### Crystals that contain oxygen: net spin moments per atom

Calculations with Quantum ESPRESSO 7.5 at the LDA level furnish the net spin moments per atom of the 10 crystals that contain oxygen collected in the following table. Before these calculations, the structures were relaxed using PBE. The mean atomic mass is not a result of the calculations but follows directly from the chemical formula.

| crystal | net moment per atom (μB) | mean atomic mass (u) |
|---|---|---|
| TiVO3 (R3c) | 0.0 | 29 |
| CaTiRuPbO6 (I-4) | 0.0 | 49 |
| AlNi2O4 (spinel) | 0.4 | 30 |
| MnO2 (Pnma) | 0.0 | 29 |
| NaLiFe4O6 (P-3m1) | 1.5 | 29 |
| Fe3O4 (Fd-3m) | 1.9 | 33 |
| SrRu2PbO6 (I-42m) | 0.2 | 59 |
| Ba3NiP2O (P4/mmm) | 0.0 | 78 |
| Na2VNiO4 (C2/m) | 0.3 | 27 |
| SrRuO3 (I4/mcm) | 0.3 | 47 |

One looks in vain here for a systematic link between the net spin moment per atom and the mean atomic mass.

Whether each of these crystals can be prepared is not something these calculations can establish, and a number of them exist only in theory.